Band gaps computed for crystals of space group Cm

For 13 crystals of space group Cm, the band gaps were calculated at the optB88-vdW level using VASP 6.6.1. The results are collected in the following table. All structures had been relaxed with PBEsol before these calculations were made. Note on the columns: the mean atomic mass is obtained from the formula, not from the calculations.

\begin{tabular}{lrr}
\hline
crystal & mean atomic mass (u) & band gap (eV) \\
\hline
Si11Ge2SnC2 & 37.31 & 0.000 \\
Tl2Ge2I3Br3 & 117.44 & 0.678 \\
In3Ag3TeSe5 & 99.21 & 0.000 \\
Al2In3SbAs4 & 81.99 & 0.276 \\
MgZn2Cd2O5 & 45.99 & 0.571 \\
Si5Ge7 & 54.07 & 0.168 \\
Fe4CoNiPt2 & 91.40 & 0.000 \\
MgCd2CoO4 & 46.51 & 0.000 \\
K2Ge2I3Br3 & 84.39 & 0.727 \\
B4PN3 & 14.53 & 1.459 \\
Cd5HgTe5Se & 123.30 & 0.225 \\
Ti3VC2N2 & 30.82 & 0.000 \\
SiGe2Sn & 73.01 & 0.000 \\
\hline
\end{tabular}

Knowing the mean atomic mass of a crystal in this table says little about its band gap.